The data set covers 7 crystals that contain oxygen. Their formation energy, density and band gap are computed values, from revPBE calculations run in SIESTA 5.4.2. Please note that the mean atomic mass is fixed by the formula alone and is not one of the calculated quantities.

```
crystal                    formation energy (eV/atom)  mean atomic mass (u)  density (g/cm³)  band gap (eV)
NaLiTaNbO6 (R3)                                −2.541                 39.98             5.52           3.13
Ba2TiSnO6 (Fm-3m)                              −2.543                 53.72             6.28           2.27
In2SiGeO7 (C2/m)                               −1.772                 40.21             5.03           1.88
K2TaNbO6 (P4/mmm)                              −2.506                 44.80             5.60           1.66
TiGeO4 (Cmmm)                                  −2.217                 30.75             4.84           1.09
SnSiO3 (cubic perovskite)                      −1.550                 38.96             6.19           0.53
ZnCd5O6 (C2/m)                                 −0.998                 60.29             7.49           0.00
```

At −0.998 eV/atom, the formation energy of ZnCd5O6 is the highest in the table, whereas that of Ba2TiSnO6, at −2.543 eV/atom, is the lowest. Sorting the table by formation energy shows that the band gap is mostly smaller where the formation energy is higher, though not in every case. NaLiTaNbO6 and Ba2TiSnO6 go against this tendency. The formation energy of NaLiTaNbO6 is higher (−2.541 eV/atom compared with −2.543 eV/atom), but its band gap, at 3.13 eV, is larger than the 2.27 eV of Ba2TiSnO6.

As is usual for revPBE, the calculated band gaps here are likely to be smaller than measured values. With revPBE, volumes generally come out slightly above measured values, and densities slightly below.